# Computed mean nearest-neighbour distance, Debye temperature and Young's modulus of crystals that contain copper

I calculated the mean nearest-neighbour distance, Debye temperature and Young's modulus of 9 crystals that contain copper with PET-OMat-S in UPET 0.3.1, and the results are in the table below.

```
crystal                mean nearest-neighbour distance (Å)  elastic Debye temperature (K)  Young's modulus (GPa)
Al3CoCu (P3m1)                                        2.43                         546.68                    189
Ti5Al4Cu (P4/mmm)                                     2.79                         472.52                    142
CoCu (P4/nmm)                                         2.47                         409.54                    180
NiCu2Ru (Cm)                                          2.52                         356.79                    159
CeYZn2Cu2P4 (Pc)                                      2.48                         334.91                    102
MgCuSb (half-Heusler)                                 2.70                         304.64                     92
NiCu2Ag2PdSn2 (Pm)                                    2.70                         218.66                     72
ZnCdCu4Pb2Te8 (Amm2)                                  2.66                         156.87                     37
Cd2CuAg3I8 (C2)                                       2.78                         104.42                     15
```

Of all the crystals here, Al3CoCu has the highest Debye temperature (546.68 K), while Cd2CuAg3I8 has the lowest (104.42 K). There is a general tendency for the Debye temperature and the Young's modulus to rise together, though not in every case. This does not hold for Ti5Al4Cu and CoCu. Although Ti5Al4Cu has a higher Debye temperature, 472.52 K against 409.54 K, its Young's modulus of 142 GPa is lower than the 180 GPa of CoCu.